**Calculated values: volume per atom and band gap of crystals that contain phosphorus**

Below are 10 crystals that contain phosphorus with their volume per atom and band gap. The values come from calculations with rVV10, run in Quantum ESPRESSO 7.5. The mean atomic mass is not a calculated result. It follows from the formula.

| crystal | volume per atom (Å³) | band gap (eV) | mean atomic mass (u) |
|---|---|---|---|
| GaAsP2Te6 (R3) | 31.1 | 0.20 | 97.2 |
| In2AsP (P-4m2) | 28.0 | 0.00 | 83.9 |
| SrSiP2 (P3m1) | 27.3 | 0.00 | 44.4 |
| InP (zinc blende) | 26.5 | 0.29 | 72.9 |
| GaAsP2Se6 (R3) | 26.1 | 0.51 | 68.0 |
| GaP (R-3m) | 21.3 | 0.76 | 50.3 |
| Al6As3P2N (P31m) | 20.2 | 0.63 | 38.6 |
| Al2B2P3N (P-6m2) | 19.0 | 0.92 | 22.8 |
| CaPd2P2 (I4/mmm) | 17.4 | 0.00 | 63.0 |
| BP (R-3m) | 12.0 | 0.90 | 20.9 |

Of these crystals, GaAsP2Te6 has the largest volume per atom, at 31.1 Å³. BP has the smallest volume per atom, at 12.0 Å³. A larger volume per atom goes with a higher mean atomic mass in most cases here. This does not hold for SrSiP2 and GaAsP2Se6. SrSiP2 has the larger volume per atom of the two, 27.3 Å³ against 26.1 Å³. Its mean atomic mass of 44.4 u is lower than the 68.0 u of GaAsP2Se6. Al6As3P2N and CaPd2P2 likewise do not follow the tendency. With 20.2 Å³, the volume per atom of Al6As3P2N is larger than the 17.4 Å³ of CaPd2P2. Its mean atomic mass of 38.6 u is nonetheless lower than 63.0 u. Averaged over the 4 crystals that contain arsenic, the volume per atom is 26.4 Å³. For the others it is 20.6 Å³.